Mean nearest-neighbour distance and density computed for a set of crystals of space group Immm that contain nitrogen

This table collects calculated mean nearest-neighbour distance and density for 15 crystals of space group Immm that contain nitrogen, obtained with SevenNet-l3i5 in SevenNet. The mean atomic mass is given by the composition and needs no calculation.

```
crystal	mean atomic mass (u)	mean nearest-neighbour distance (Å)	density (g/cm³)
ScAl2N3	23	2.0466	4.09
HfTi4N5	44	2.1367	7.26
HfTi2V2N5	45	2.0856	7.51
Al2InN3	35	2.0529	5.75
ZrCr2N3	40	2.0726	6.51
HfTi2N3	53	2.1549	8.45
Al2GaN3	28	2.0258	5.18
In3P2N	70	2.5263	6.25
Zr2Ti2NbN5	44	2.2027	6.65
Y2InN3	56	2.3960	6.48
ZrTi2V2N5	36	2.0860	6.15
Hf3Ru2N5	81	2.1706	11.91
Hf3V2N5	71	2.1637	10.94
Sc3Zr2N3O4	35	2.0712	4.31
Zr2TiN3	45	2.2169	6.59
```

Crystals with a larger mean nearest-neighbour distance tend to have a higher mean atomic mass. Zr2Ti2NbN5 has a larger mean nearest-neighbour distance than HfTi2N3, 2.2027 Å against 2.1549 Å. Its mean atomic mass is nevertheless lower, 44 u against 53 u.

With a mean nearest-neighbour distance of 2.1549 Å, HfTi2N3 is close to Hf3Ru2N5 at 2.1706 Å. The mean atomic mass of HfTi2N3, 53 u, differs clearly from the 81 u of Hf3Ru2N5. Among these crystals, the mean nearest-neighbour distance is largest for In3P2N (2.5263 Å) and smallest for Al2GaN3 (2.0258 Å).